This table covers 19 crystals of space group P-6m2. For each crystal it gives effective electron mass, elastic constant C44 and Young's modulus. The values come from LDA calculations run in CP2K 2026.2.

```
crystal    electron mass (mₑ)  C44 (GPa)  Young's modulus (GPa)
Ca2PBr                  0.701         19                  32.16
GaSe                    0.097          9                  47.33
GaInS2                  0.145         10                  50.79
Ga2SeS                  0.150          9                  51.80
InBPN                   0.213          3                  74.02
GaBP2                   0.290          8                  75.46
GaB3P2N2                0.350          9                  84.55
MoTeSe                  0.666         20                  86.35
CrMoSe4                 1.335         17                  87.38
BAs                     0.311          6                  99.98
AlB3P2N2                0.346         10                 100.73
BP                      0.297          7                 119.01
GaN                     0.182         18                 121.16
SiGe                    0.384         48                 148.75
YAlN2                   0.168        125                 154.29
B4PN3                   0.077          6                 164.79
AlGaIn2O6               0.238        107                 227.31
BN                      0.798          6                 236.51
SiC                     0.349        113                 400.56
```

In this table, the effective electron mass and the elastic constant C44 show no clear relation.